Below are 13 crystals of space group Amm2 with their density and volume per atom, each calculated with PBE using VASP.

| crystal | density (g/cm³) | volume per atom (Å³) |
|---|---|---|
| Sn15C | 5.5 | 33.57 |
| Ga4BiSb3 | 5.7 | 30.87 |
| In3TlAs3P | 5.7 | 29.38 |
| AlIn3As4 | 5.0 | 27.99 |
| K4Sb2O5 | 3.3 | 21.65 |
| Zr3Co2WSi3 | 7.8 | 15.56 |
| Na2CuAgO4 | 4.0 | 14.74 |
| Pd5PtSi3 | 10.3 | 14.53 |
| Ti2TaNi3Ge3 | 8.7 | 14.16 |
| FeRuP | 8.3 | 12.52 |
| CoWSi | 12.1 | 12.36 |
| MnFeCoNi | 8.0 | 11.84 |
| W3MoC4 | 13.7 | 10.52 |

Crystals with a higher density mostly have a smaller volume per atom. One exception: Ga4BiSb3 has a higher density than Na2CuAgO4 (5.7 g/cm³ against 4.0 g/cm³), while its volume per atom is larger (30.87 Å³ against 14.74 Å³). Ga4BiSb3 is denser than Na2CuAgO4 although its volume per atom is larger, because its atoms are heavier on average: 106.6 u against 35.2 u. Density is mean atomic mass divided by volume per atom, so this accounts for the difference. Another pair runs against the tendency: Sn15C has the higher density (5.5 g/cm³, against 3.3 g/cm³ for K4Sb2O5) but the larger volume per atom (33.57 Å³, against 21.65 Å³). Despite a larger volume per atom, Sn15C has the higher density. Its atoms weigh 112.0 u on average against 43.6 u for K4Sb2O5, and since density is mean atomic mass over volume per atom, the heavier atoms explain the result. Averaged over the 3 crystals that contain tungsten, the volume per atom is 12.81 Å³. The remaining crystals average 21.12 Å³.